Table of band gap and surface energy for films with (100) faces

The table lists the band gap and surface energy of 8 films with (100) faces, calculated with r2SCAN in GPAW 26.7.0.

| crystal | crystal structure | film | band gap (eV) | surface energy (J/m²) |
|---|---|---|---|---|
| CsCSN(100) | Pnma | 15.9 Å | 4.8 | 0.1 |
| AlIn2Sb3(100) | I-4m2 | 4.5 Å | 1.4 | 0.4 |
| Zn2CdS3(100) | Cmc2_1 | 17.8 Å | 2.5 | 0.5 |
| SrAl4(100) | I4/mmm | 8.8 Å | 0.0 | 0.9 |
| GaB2As3(100) | Imm2 | 7.2 Å | 0.7 | 0.9 |
| AgAu3Pd2(100) | C2/m | 9.3 Å | 0.0 | 1.1 |
| NiAs2(100) | Pnnm | 9.5 Å | 0.0 | 1.3 |
| Ti5MoN6(100) | C2/m | 13.4 Å | 0.0 | 2.8 |

In most pairs of crystals, the one whose band gap is larger has the lower surface energy. Take Zn2CdS3(100) and AlIn2Sb3(100). The band gap of Zn2CdS3(100) is larger, 2.5 eV against 1.4 eV, but its surface energy, 0.5 J/m², is higher than that of AlIn2Sb3(100), 0.4 J/m².